Below you'll find 13 crystals that contain yttrium with their effective electron mass, band gap and density. These are calculated values. The method was MS2, run in VASP. Unlike the other columns, the mean atomic mass is fixed by the formula. One limit applies to the whole list. The calculations do not show whether the crystals can be made, and some are only on paper.

```
crystal           electron mass (mₑ)  mean atomic mass (u)  band gap (eV)  density (g/cm³)
YGaN2 (R3m)                      0.1                  46.7            1.2             5.27
LaYMgO4 (I4mm)                   0.5                  45.2            3.0             5.92
YScInN3 (Imm2)                   0.4                  48.5            1.4             6.24
LaYO3 (R-3c)                     1.1                  55.2            4.7             5.98
Y2GaInN4 (I-4m2)                 0.2                  52.3            1.6             6.68
LuYAl2O6 (R32)                   1.1                  41.4            5.6             6.93
Y2O3 (R-3c)                      0.5                  45.2            4.7             5.18
YScSi2O7 (C2)                    1.8                  27.5            5.2             3.74
Y2VAsO8 (I-4m2)                  2.3                  36.0            3.6             4.49
LaYH6O6 (P-6)                    0.6                  23.6            4.1             4.21
YVO4 (I4_1/amd)                  1.2                  34.0            3.1             4.21
Y2ScAl2N5 (R3m)                  0.3                  34.7            2.4             4.06
YSc3AlN5 (Cm)                    0.3                  32.1            0.6             4.62
```

Crystals with a larger effective electron mass mostly have a larger band gap as well. It is a tendency, not a strict rule. Against this, Y2VAsO8 has a larger effective electron mass than LuYAl2O6 (2.3 mₑ against 1.1 mₑ). Its band gap, 3.6 eV, is smaller than that of LuYAl2O6, 5.6 eV. For effective electron mass, Y2VAsO8 is at the top with 2.3 mₑ. YGaN2 is at the bottom with 0.1 mₑ.